For 8 films with (100) faces, the net spin moment per atom, work function and density of states near the Fermi level were calculated with PBE using SIESTA, and the results are collected in the table. The crystal structures had been relaxed beforehand with PBEsol.

```
crystal,crystal structure,film,net moment per atom (μB),work function (eV),DOS within 0.2 eV of the Fermi level (states/eV per atom)
MnFeCo(100),Fmm2,6.8 Å,2.17,3.5,1.3
Fe3Co2Ni(100),Cmmm,5.7 Å,2.13,4.5,1.0
FeCo4(100),C2/m,3.6 Å,1.94,4.2,1.1
Co6Ir(100),C2/m,4.1 Å,1.55,4.3,1.0
FeCo2Ni2(100),C2/m,14.2 Å,1.47,4.2,1.1
CsFe2SiAs(100),I4mm,5.5 Å,0.80,2.2,0.4
CrO2(100),P4_2/mnm,11.0 Å,0.67,5.9,0.3
VO2(100),rutile,9.1 Å,0.33,5.6,0.4
```

The density of states near the Fermi level ranged from 0.3 states/eV per atom for CrO2(100) to 1.3 states/eV per atom for MnFeCo(100), so these two crystals had the lowest and the highest density of states near the Fermi level in the set. Crystals with a larger net spin moment per atom mostly had a higher density of states near the Fermi level as well.

Comparing Fe3Co2Ni(100) with FeCo2Ni2(100) went against the tendency: the net spin moment per atom of Fe3Co2Ni(100) was larger (2.13 μB against 1.47 μB), yet its density of states near the Fermi level was lower (1.0 states/eV per atom against 1.1 states/eV per atom). Splitting the table gave a mean density of states near the Fermi level of 1.1 states/eV per atom for the 5 crystals that contain cobalt and of 0.4 states/eV per atom for the rest.